Crystals that contain tantalum: volume per atom and density from calculation

The table lists the calculated volume per atom and density of 13 crystals that contain tantalum, obtained at the revPBE level with GPAW 26.7.0.

```
crystal     structure  volume per atom (Å³)  density (g/cm³)
TaGe         P6_3/mmc                 22.60            9.317
TaC       zinc blende                 14.28           11.220
TaNb3           Pm-3n                 18.79           10.153
TaC         rock salt                 11.34           14.129
TaAl2        fluorite                 20.88            6.228
TaC          P6_3/mmc                 13.34           12.009
TaVN             P3m1                 12.37           11.007
TaCu        CsCl type                 15.45           13.141
Ta4Ge3           C2/m                 18.21           12.267
TaN           WC type                 11.05           14.653
Li2TaPO6           R3                  9.36            5.706
LiTaO3           C2/c                 12.86            6.093
TiTaN2         P4/mmm                 10.36           10.292
```

No clear link between the volume per atom and the density emerged from these values. Density equals the mean atomic mass divided by the volume per atom. With the mass in u and the volume in Å³, multiplying by 1.6605 gave the density in g/cm³. Among these crystals, TaGe had the largest volume per atom, at 22.60 Å³, and Li2TaPO6 the smallest, at 9.36 Å³. The 3 crystals that contain nitrogen had a mean volume per atom of 11.26 Å³, the rest one of 15.71 Å³.